Calculations with PBE in CP2K 2026.2 supply the formation energy, bulk modulus and volume per atom of the 10 crystals that contain bismuth shown below.

| crystal | structure | formation energy (eV/atom) | bulk modulus (GPa) | volume per atom (Å³) |
|---|---|---|---|---|
| Bi5Sb3 | R3m | 0.0009 | 30.2 | 35.768 |
| Al2InBi3 | I-4m2 | 0.0326 | 36.4 | 35.525 |
| PtBi4 | P4/nbm | -0.0913 | 57.4 | 29.386 |
| La2PdPtBi2 | R3m | -0.9810 | 73.2 | 28.494 |
| LaAgBiSb | P4/nmm | -0.6798 | 58.2 | 28.274 |
| LaPdBiSb | P4/nmm | -0.8221 | 60.1 | 27.409 |
| YPdBi | half-Heusler | -0.9510 | 78.6 | 25.720 |
| Sc2PdPtBi2 | R3m | -0.8594 | 92.1 | 23.373 |
| Bi2TeO2 | I4/mmm | -0.8458 | 70.5 | 21.261 |
| Li3Bi | Fm-3m | -0.5302 | 28.2 | 19.508 |

As a rule, the formation energy and the bulk modulus move in opposite directions in this table, although individual crystals may depart from this. The tendency does not hold for Al2InBi3 and Li3Bi. With a formation energy of 0.0326 eV/atom, Al2InBi3 lies above Li3Bi at -0.5302 eV/atom, yet the bulk modulus of Al2InBi3 is higher, with 36.4 GPa against 28.2 GPa.

The values of bulk modulus lie between 28.2 GPa, found for Li3Bi, and 92.1 GPa, found for Sc2PdPtBi2. Averaged over the 4 crystals that contain palladium, the bulk modulus amounts to 76.0 GPa. For the others, the average is 46.8 GPa.